## A table of minimum optical phonon frequency, elastic constant C33 and shear modulus for crystals of space group P4mm

For 12 crystals of space group P4mm, we calculate the minimum optical phonon frequency, elastic constant C33 and shear modulus with PET-OMat-S, running the calculations in UPET, and collect the results in the table below.

```
crystal,min. optical phonon at Γ (cm⁻¹),C33 (GPa),shear modulus (GPa)
AlRhRuW,126,324.22,120.53
Ti3Al3RhRu5,60,353.49,100.57
FeNi3Pt4,85,230.63,83.72
TaAlRhRu,118,266.25,71.56
MnCr3GaSn,100,145.72,55.03
ScNbGe2Te2,88,105.73,51.31
Al2Ni2CuPt,105,194.99,49.59
Ba2Pd4Si3P,71,111.81,41.98
CaZrNi6B,106,170.02,41.91
TiCoAg2,92,116.27,35.16
Al3AgPtRh,58,158.41,34.22
Gd2AlCo2As,80,76.50,32.65
```

Where the elastic constant C33 is higher, the shear modulus tends to be higher too. With an elastic constant C33 of 158.41 GPa, Al3AgPtRh outranks ScNbGe2Te2 at 105.73 GPa. Its shear modulus, however, comes out lower: 34.22 GPa for Al3AgPtRh against 51.31 GPa for ScNbGe2Te2.

Between Gd2AlCo2As, at 32.65 GPa, and AlRhRuW, at 120.53 GPa, lie the shear moduli of all the other crystals. The 3 crystals that contain ruthenium have a mean shear modulus of 97.55 GPa, while the others average 47.29 GPa.